The table lists the volume per atom, minimum optical phonon frequency and band gap of 9 crystals of space group Pmn2_1, calculated with PBE in VASP. The mean atomic mass column follows from the formulas and is not an outcome of the calculations.

```
crystal  volume per atom (Å³)  min. optical phonon at Γ (cm⁻¹)  band gap (eV)  mean atomic mass (u)
ZnCdTe2                32.814                            30.36            0.7                 108.2
CdZnS2                 23.013                            45.31            1.4                  60.5
Zr2SiPb                21.547                            55.69            0.0                 104.4
Li3BiO4                12.374                            66.77            1.4                  36.7
ZrPtSi2                15.929                            78.88            0.0                  85.6
NiPdSi2                13.712                           102.85            0.0                  55.3
Si3C                   14.922                           112.84            0.0                  24.1
ZrTiSi2                16.353                           156.30            0.0                  48.8
Li3PO4                  9.927                           158.63            5.9                  14.5
```

- In general, the minimum optical phonon frequency is lower where the mean atomic mass is higher, although the trend is not strict.
- The tendency does not hold for NiPdSi2 and Li3BiO4. Although NiPdSi2 has a higher mean atomic mass (55.3 u, against 36.7 u for Li3BiO4), its minimum optical phonon frequency of 102.85 cm⁻¹ is higher than the 66.77 cm⁻¹ of Li3BiO4.
- The highest minimum optical phonon frequency in the table belongs to Li3PO4 (158.63 cm⁻¹). The lowest belongs to ZnCdTe2 (30.36 cm⁻¹).

It is known that PBE generally underestimates band gaps relative to measurement. With PBE, volumes are generally overestimated by a small margin. The calculated densities are correspondingly a little too low.